### A comparison of band gap, electron affinity and ionisation energy in films that contain lead

The 8 films that contain lead considered here were each calculated with LDA, using VASP, and their band gap, electron affinity and ionisation energy are collected in the table. Prior to these calculations, all structures were relaxed with PBEsol.

\begin{tabular}{lrrrrr}
\hline
crystal & crystal structure & film & band gap (eV) & electron affinity (eV) & ionisation energy (eV) \\
\hline
Pb2SeS(11-20) & P3m1 & 6.3 Å & 0.403 & 4.44 & 4.8 \\
PbF2(010) & Pnma & 7.7 Å & 4.263 & 2.65 & 6.9 \\
PbClF(100) & P4/nmm & 8.1 Å & 3.688 & 3.26 & 7.0 \\
PbI2(001) & rutile & 7.1 Å & 1.522 & 4.34 & 5.9 \\
CaPbS2(11-20) & R-3m & 8.1 Å & 1.770 & 2.90 & 4.7 \\
Pb5SeS4(010) & Immm & 5.9 Å & 1.304 & 3.25 & 4.5 \\
PbSnS2(10-10) & R-3m & 4.8 Å & 0.860 & 4.30 & 5.2 \\
CdPbF4(001) & – & 8 Å, Cd at the surface & 3.529 & 4.06 & 7.6 \\
\hline
\end{tabular}

With an electron affinity of 4.44 eV, Pb2SeS(11-20) stands at the top of the set. PbF2(010) stands at the bottom, with 2.65 eV. Crystals with a larger band gap tend to have a smaller electron affinity, although the trend is not without exceptions. PbClF(100) and CaPbS2(11-20) go against this tendency. PbClF(100) has the larger band gap of the two (3.688 eV against 1.770 eV). Yet its electron affinity is larger: 3.26 eV against 2.90 eV.